## Table of minimum direct gaps for crystals of space group Cm

This table gives calculated values of the minimum direct gaps for 6 crystals of space group Cm. The calculations were carried out with LDA in ABINIT 10.8.3. All structures had first been relaxed using PBE+D3(BJ), and these calculations start from the relaxed geometries. The column for mean atomic mass comes from the chemical formula alone and not from the calculations.

| crystal | mean atomic mass (u) | minimum direct gap (eV) |
|---|---|---|
| ZrHfSe2S2 | 82.0 | 0.3 |
| WMoS4 | 68.0 | 1.5 |
| WMo2S6 | 63.1 | 0.9 |
| WMoO4 | 57.3 | 1.3 |
| AlInS3 | 47.6 | 1.8 |
| Al2GaB3N6 | 20.0 | 2.1 |

The minimum direct gap and the mean atomic mass tend to move in opposite directions: most crystals with a larger minimum direct gap have a lower mean atomic mass. Not every pair follows this rule. With 1.5 eV against 0.9 eV, WMoS4 has a larger minimum direct gap than WMo2S6, but its mean atomic mass is higher: 68.0 u compared with 63.1 u. Among the crystals in the table, Al2GaB3N6 has the largest minimum direct gap, at 2.1 eV, and ZrHfSe2S2 the smallest, at 0.3 eV.